Sheets that contain molybdenum: calculated electron affinity, layer spacing, minimum direct gap and mean nearest-neighbour distance

The table lists electron affinity, layer spacing, minimum direct gap and mean nearest-neighbour distance for 6 sheets that contain molybdenum, all calculated at the vdW-DF-cx level with SIESTA 5.4.2.

| crystal | form | electron affinity (eV) | layer spacing (Å) | minimum direct gap (eV) | mean nearest-neighbour distance (Å) |
|---|---|---|---|---|---|
| MoTe2 | 3 layers | 4.02 | 7.03 | 1.04 | 2.74 |
| MoTeSe | 4 layers | 3.74 | 6.69 | 1.24 | 2.62 |
| WMoS4 | 2 layers | 4.09 | 6.11 | 1.66 | 2.41 |
| MoS2 | turned 180°, S over S | 4.16 | 6.74 | 1.80 | 2.41 |
| MoO3 | 2 layers | 6.86 | 7.08 | 2.40 | 1.78 |
| ZrMo2O8 | 2 layers | 5.68 | 5.77 | 3.09 | 1.80 |

At 2.74 Å, the mean nearest-neighbour distance of MoTe2 is the largest in the set, while MoO3 sits at the bottom with 1.78 Å. The minimum direct gap mostly runs against the mean nearest-neighbour distance here, with some exceptions. ZrMo2O8 and MoO3 go against this: ZrMo2O8 has the larger mean nearest-neighbour distance (1.80 Å against 1.78 Å), yet its minimum direct gap is larger, 3.09 eV against 2.40 eV.